**Crystals of space group P3m1: mean nearest-neighbour distance and Young's modulus**

The table below lists 15 crystals of space group P3m1 with their mean nearest-neighbour distance and Young's modulus. All values were calculated with PET-MAD-S 1.6 in UPET.

| crystal | mean nearest-neighbour distance (Å) | Young's modulus (GPa) |
|---|---|---|
| NbAl2WN4 | 1.918 | 300.34 |
| Ga2PN | 2.066 | 158.24 |
| TaW2Mo2C5 | 2.197 | 485.76 |
| Hf2TaNbN4 | 2.214 | 436.33 |
| BeCd3SeS3 | 2.414 | 35.77 |
| TaWMoP3 | 2.471 | 301.89 |
| Mg2PCl | 2.499 | 56.36 |
| Cu2AgSb | 2.590 | 34.08 |
| Hg4TeS3 | 2.595 | 37.11 |
| AlCuAg | 2.611 | 93.33 |
| Zr4Ge3Sn | 2.702 | 42.38 |
| Na3Li3As2 | 2.742 | 17.97 |
| Mg3ZnHg2Te6 | 2.773 | 31.64 |
| InAg9SnBi | 2.962 | 45.92 |
| Na3Li3Bi2 | 2.983 | 31.54 |

On the whole, a larger mean nearest-neighbour distance goes with a lower Young's modulus in this table. Expect some exceptions. Compare AlCuAg with BeCd3SeS3: AlCuAg has a larger mean nearest-neighbour distance (2.611 Å versus 2.414 Å), and still its Young's modulus of 93.33 GPa is higher than the 35.77 GPa of BeCd3SeS3. Another exception is InAg9SnBi: it has a larger mean nearest-neighbour distance than Cu2AgSb (2.962 Å versus 2.590 Å), but its Young's modulus is higher (45.92 GPa versus 34.08 GPa). The mean nearest-neighbour distance of TaWMoP3 (2.471 Å) is very close to that of Mg2PCl (2.499 Å). Their Young's modulus, 301.89 GPa and 56.36 GPa, is clearly different. Among these crystals, Na3Li3Bi2 has the largest mean nearest-neighbour distance (2.983 Å) and NbAl2WN4 the smallest (1.918 Å).